We run VASP with PBEsol+D3(BJ) on 11 crystals that contain tungsten and report their calculated volume per atom and density in the table. Unlike the other columns, the mean atomic mass depends only on the formula.

```json
[
  {"crystal": "WMo3Se8 (Pmm2)", "volume per atom (Å³)": 18.65, "density (g/cm³)": 8.2, "mean atomic mass (u)": 92.0},
  {"crystal": "AuW (zinc blende)", "volume per atom (Å³)": 23.12, "density (g/cm³)": 13.7, "mean atomic mass (u)": 190.4},
  {"crystal": "WSi2 (P6_222)", "volume per atom (Å³)": 12.95, "density (g/cm³)": 10.3, "mean atomic mass (u)": 80.0},
  {"crystal": "WS2 (P-6m2)", "volume per atom (Å³)": 13.61, "density (g/cm³)": 10.1, "mean atomic mass (u)": 82.7},
  {"crystal": "WS (CsCl type)", "volume per atom (Å³)": 12.88, "density (g/cm³)": 13.9, "mean atomic mass (u)": 108.0},
  {"crystal": "WSi2 (I4/mmm)", "volume per atom (Å³)": 13.01, "density (g/cm³)": 10.2, "mean atomic mass (u)": 80.0},
  {"crystal": "WC (WC type)", "volume per atom (Å³)": 10.14, "density (g/cm³)": 16.0, "mean atomic mass (u)": 97.9},
  {"crystal": "VWC2 (R-3m)", "volume per atom (Å³)": 9.35, "density (g/cm³)": 11.5, "mean atomic mass (u)": 64.7},
  {"crystal": "WSe2 (P6_3/mmc)", "volume per atom (Å³)": 18.76, "density (g/cm³)": 10.1, "mean atomic mass (u)": 113.9},
  {"crystal": "WC (rock salt)", "volume per atom (Å³)": 10.09, "density (g/cm³)": 16.1, "mean atomic mass (u)": 97.9},
  {"crystal": "WC (Cmmm)", "volume per atom (Å³)": 11.07, "density (g/cm³)": 14.7, "mean atomic mass (u)": 97.9}
]
```

Where the volume per atom is larger, the density is usually lower. AuW and WS2 run against this tendency: AuW has the larger volume per atom of the two (23.12 Å³ against 13.61 Å³), yet its density, 13.7 g/cm³, is higher than that of WS2, 10.1 g/cm³. Density divides mean atomic mass by volume per atom. For AuW the mean atomic mass is 190.4 u, for WS2 it is 82.7 u, and this heavier mass makes AuW the denser of the two even though its volume per atom is larger. For the 4 crystals that contain carbon, the mean density is 14.6 g/cm³, while the remaining crystals average 10.9 g/cm³.